## Crystals of space group C2 that contain oxygen: calculated band gaps

Consider the 9 crystals of space group C2 that contain oxygen in the table below, whose band gaps have been obtained from G0W0@PBEsol calculations run in VASP. The crystal structures used here had been relaxed beforehand with another method, PBE. The mean atomic mass in the table is not a result of the calculations but follows directly from the formula.

| crystal | band gap (eV) | mean atomic mass (u) |
|---|---|---|
| LiScAs2O7 | 5.880 | 29 |
| TiGe2O6 | 6.340 | 32 |
| Si2CO6 | 8.874 | 18 |
| LiScBi2O7 | 1.570 | 53 |
| TiSi2O6 | 7.208 | 22 |
| CdSi2SnO7 | 4.667 | 36 |
| Si2SnO6 | 5.999 | 30 |
| CdSi2PbO7 | 2.303 | 44 |
| HfSi2O6 | 7.400 | 37 |

If we order the crystals by band gap, the mean atomic mass mostly decreases along the list, so a larger band gap tends to come with a lower mean atomic mass. A case that runs against it is HfSi2O6, whose band gap of 7.400 eV exceeds the 5.880 eV of LiScAs2O7, while its mean atomic mass of 37 u is higher than the value for LiScAs2O7, 29 u. The band gap is largest for Si2CO6, at 8.874 eV, and smallest for LiScBi2O7, at 1.570 eV.